The table holds 7 point defects in crystals that contain oxygen. It lists their maximum atomic spin moment and maximum gap near the Fermi level. SIESTA was used to compute these with optB88-vdW. The crystal structures were relaxed beforehand with PBEsol.

| crystal | crystal structure | defect | max. spin moment of an atom (μB) | max. gap near the Fermi level (eV) |
|---|---|---|---|---|
| BiFeO3 | R3c | Ni-doped, cell of 30 atoms | 3.57 | 0.288 |
| GeO2 | P3_121 | 16.7% N | 0.78 | 1.383 |
| SrTiO3 | cubic perovskite | N-doped, cell of 40 atoms | 0.60 | 1.254 |
| YNbO4 | P2/c | Y vacancy, cell of 23 atoms | 0.53 | 2.563 |
| Mg4ZnO5 | R-3m | Au-doped, cell of 40 atoms | 0.47 | 0.854 |
| MgZnO2 | P-4m2 | Mg vacancy, cell of 31 atoms | 0.32 | 2.041 |
| AlInO3 | R32 | Pb-doped, cell of 40 atoms | 0.21 | 1.234 |

Ni-doped BiFeO3 has the largest maximum atomic spin moment in the table, at 3.57 μB. Pb-doped AlInO3 has the smallest, at 0.21 μB. The maximum atomic spin moment and the maximum gap near the Fermi level seem unrelated in this set.